All entries are calculated values: the bulk modulus, Young's modulus and mean nearest-neighbour distance of 14 crystals that contain aluminium, computed with PBE using SIESTA 5.4.2.

```
crystal                    bulk modulus (GPa)  Young's modulus (GPa)  mean nearest-neighbour distance (Å)
Sc2AlInO6 (R3)                          171.7                    200                               2.0040
AlInO3 (cubic perovskite)               178.9                    229                               2.0181
Ti6AlTlN2 (Fm-3m)                       159.6                     58                               2.2642
AlAgS2 (I-42d)                           64.2                     36                               2.3610
AlGa2AsP2 (P3m1)                         70.9                    113                               2.4174
GaAlAs2 (Pmn2_1)                         63.1                     97                               2.4941
Al3SbAs2 (P3m1)                          60.5                     89                               2.5232
Al2SbAs (R3m)                            56.2                     84                               2.5555
Al4Sb3As (P3m1)                          52.5                     75                               2.6248
AlPd (CsCl type)                        142.9                    135                               2.6621
AlAgTe2 (I-42d)                          51.4                     47                               2.6989
ZrAlCu2 (Heusler)                       127.9                    130                               2.7037
Ti2Al3 (R-3m)                            96.3                    138                               2.8137
TiTaAl2 (Pmmm)                          137.0                    177                               2.8252
```

The highest bulk modulus in the table belongs to AlInO3 (178.9 GPa), the lowest bulk modulus to AlAgTe2 (51.4 GPa). Bulk modulus and Young's modulus are positively correlated in this set: crystals whose bulk modulus is higher mostly have a higher Young's modulus.

Ti6AlTlN2 and AlGa2AsP2 run counter to this tendency. With 159.6 GPa, Ti6AlTlN2 has a higher bulk modulus than AlGa2AsP2 with 70.9 GPa, but a lower Young's modulus: 58 GPa compared with 113 GPa. Separating the 5 crystals that contain arsenic from the others gives mean bulk moduli of 60.6 GPa and 125.5 GPa, respectively.